Using PW91 in GPAW, the band gaps were calculated for 10 crystals that contain gallium, and these values make up the table below. The geometries were not relaxed as part of these calculations, but had been relaxed beforehand with PBEsol. While the other values come from the calculations, the mean atomic mass is fixed by the formula of each crystal.

| crystal | mean atomic mass (u) | band gap (eV) |
|---|---|---|
| GaAlAs2 (F-43m) | 61.6 | 0.871 |
| Al2Ga2GeO8 (C2/m) | 30.3 | 3.066 |
| AlGa7N8 (P3m1) | 39.2 | 2.220 |
| AlGa7P8 (P3m1) | 47.7 | 1.459 |
| AlGa7As8 (P3m1) | 69.7 | 0.581 |
| GaAlSb2 (R3m) | 85.1 | 0.326 |
| Ga4As2PN (Amm2) | 59.2 | 0.000 |
| GaInSb2 (P3m1) | 107.0 | 0.000 |
| Ga2TeS (R-3m) | 74.8 | 0.000 |
| GaF3 (R-3c) | 31.7 | 4.878 |

- The band gap and the mean atomic mass appear to be inversely linked, since a larger band gap generally comes with a lower mean atomic mass in this set.
- AlGa7As8 does not follow this trend, however: its band gap is larger than that of Ga4As2PN (0.581 eV against 0.000 eV), yet its mean atomic mass, 69.7 u, is higher than the 59.2 u of Ga4As2PN.
- The series AlGa7N8 2.220 eV, AlGa7P8 1.459 eV, AlGa7As8 0.581 eV shows a steady fall in band gap as one element is replaced by the next one down its group.